## Refractive index and elastic constant C11 for crystals of space group P6_3/mmc

We calculated the refractive index and elastic constant C11 of 10 crystals of space group P6_3/mmc at the PBE level with VASP 6.6.1. The values are listed in the table below.

```
crystal,long-wavelength refractive index,C11 (GPa)
Cs3ClO,1.8,18
AlInO3,2.0,281
YGaO3,2.1,231
ScInO3,2.2,246
GaBiO3,2.4,170
Li3P,2.6,100
Li3As,2.7,88
Li3Sb,2.9,74
Hf2SN2,2.9,283
LiBeBi,4.2,122
```

- Across the table, the elastic constant C11 is highest for Hf2SN2 (283 GPa) and lowest for Cs3ClO (18 GPa).
- Within this set, the elastic constant C11 shows no systematic dependence on the refractive index.
- Taking the 4 entries that contain lithium separately, we obtain a mean elastic constant C11 of 96 GPa, against 205 GPa for the rest of the table.